### Formation energy, longitudinal speed of sound and mean nearest-neighbour distance computed for a set of crystals of three elements

This table records the formation energy, longitudinal speed of sound and mean nearest-neighbour distance obtained for 15 crystals of three elements. All values were calculated with PET-MAD-S 1.6 in UPET.

\begin{tabular}{lrrrr}
\hline
crystal & structure & formation energy (eV/atom) & longitudinal speed of sound (km/s) & mean nearest-neighbour distance (Å) \\
\hline
Mo3Si5C8 & P3m1 & 0.088 & 8.6 & 1.9128 \\
Hf3Ge3N8 & Imm2 & -0.857 & 5.9 & 1.9587 \\
Nb3VN5 & Cm & -1.213 & 7.7 & 2.0414 \\
InB2P3 & R3 & -0.016 & 6.5 & 2.0701 \\
Ta2Nb3C5 & R-3m & -0.708 & 6.3 & 2.2355 \\
YInN2 & R-3m & -1.005 & 6.5 & 2.3745 \\
Si2Ge3Pb & Imm2 & 0.121 & 4.5 & 2.4530 \\
Ti3TaSi4 & Pmmm & -0.454 & 6.0 & 2.5872 \\
Hg4TeS3 & Cm & -0.194 & 2.9 & 2.5907 \\
ZnCu2Hg & Pmmm & 0.040 & 3.6 & 2.5931 \\
Sn2SeS3 & R-3m & -0.491 & 4.1 & 2.6039 \\
TiCuRu2 & P4/mmm & -0.180 & 5.3 & 2.6066 \\
Zr4SiGe7 & Cm & -0.628 & 5.4 & 2.6675 \\
In5Sb4As & I-4m2 & -0.255 & 3.7 & 2.7800 \\
La3Pt3Sb4 & I-43d & -1.232 & 3.4 & 2.8774 \\
\hline
\end{tabular}

At 8.6 km/s, Mo3Si5C8 showed the highest longitudinal speed of sound of the table. Hg4TeS3 showed the lowest longitudinal speed of sound, at 2.9 km/s. Crystals with a higher longitudinal speed of sound mostly had a smaller mean nearest-neighbour distance. One exception was Zr4SiGe7: its longitudinal speed of sound was higher than that of Hg4TeS3 (5.4 km/s against 2.9 km/s), yet its mean nearest-neighbour distance was larger (2.6675 Å against 2.5907 Å). A further case was recorded for YInN2 and Hf3Ge3N8: although the longitudinal speed of sound of YInN2 (6.5 km/s) was higher than that of Hf3Ge3N8 (5.9 km/s), the mean nearest-neighbour distance of YInN2 (2.3745 Å) was larger than that of Hf3Ge3N8 (1.9587 Å). A similar longitudinal speed of sound did not mean a similar mean nearest-neighbour distance: Hf3Ge3N8 and Ti3TaSi4 had 5.9 km/s and 6.0 km/s, yet 1.9587 Å and 2.5872 Å.